Calculations with r2SCAN, carried out in the unnamed plane-wave code, give the defect formation energy and maximum shift of a host atom of the 13 point defects in crystals that contain carbon listed below.

| crystal | crystal structure | defect | defect formation energy (eV) | max. shift of a host atom (Å) |
|---|---|---|---|---|
| NbSiC2 | P6_3mc | C-on-Si antisite, cell of 32 atoms | 4.6 | 0.378 |
| TiV3Al2C2 | P3m1 | Al-on-V antisite (site 1 of 3), cell of 32 atoms | 1.7 | 0.050 |
| Zr3C2 | R-3c | Zr vacancy, cell of 29 atoms | 3.8 | 0.234 |
| Zr2Ta5C7 | C2/m | Zr-on-Ta antisite (site 3 of 3), cell of 28 atoms | −0.6 | 0.052 |
| Hf3GaC | Cmcm | C vacancy, cell of 29 atoms | 3.1 | 0.057 |
| C | P6_3/mmc | F interstitial, cell of 73 atoms | 12.2 | 0.531 |
| ZrTi2C3 | P-3m1 | C vacancy (next to 3 Ti and 3 Zr), cell of 23 atoms | 1.3 | 0.098 |
| SnC | R3m | Sn vacancy (site 2 of 4), cell of 31 atoms | 3.7 | 0.233 |
| WMoSi4C6 | P3m1 | C vacancy (site 2 of 6), cell of 47 atoms | 2.3 | 0.647 |
| Hf2Ta3NbC6 | Pm | Hf-on-Ta antisite (site 3 of 3), cell of 24 atoms | −0.8 | 0.034 |
| Hf8C5 | R-3m | H interstitial, cell of 27 atoms | −0.8 | 0.020 |
| Si9GeC4 | Cm | C vacancy (site 1 of 4), cell of 41 atoms | 1.7 | 0.581 |
| Hf2TiCN2 | I4/mmm | C-on-N antisite, cell of 30 atoms | 1.6 | 0.054 |

Of all the entries, the C vacancy in WMoSi4C6 reaches the largest maximum shift of a host atom and the H interstitial in Hf8C5 the smallest maximum shift of a host atom, at 0.647 Å and 0.020 Å respectively. In most cases, a crystal with a higher defect formation energy also has a larger maximum shift of a host atom.

The Sn vacancy in SnC and the C vacancy in Si9GeC4 run against this tendency: the defect formation energy of the Sn vacancy in SnC is higher (3.7 eV against 1.7 eV), yet its maximum shift of a host atom is smaller (0.233 Å against 0.581 Å). Likewise, the C-on-Si antisite in NbSiC2 has a higher defect formation energy than the C vacancy in WMoSi4C6 (4.6 eV versus 2.3 eV), while its maximum shift of a host atom is smaller, with 0.378 Å for the C-on-Si antisite in NbSiC2 against 0.647 Å for the C vacancy in WMoSi4C6. Averaged over the 3 crystals that contain silicon, the maximum shift of a host atom is 0.535 Å. For the remaining crystals the mean is 0.136 Å.

Only neutral defects are treated. For their energies, atoms are exchanged with the pure elements.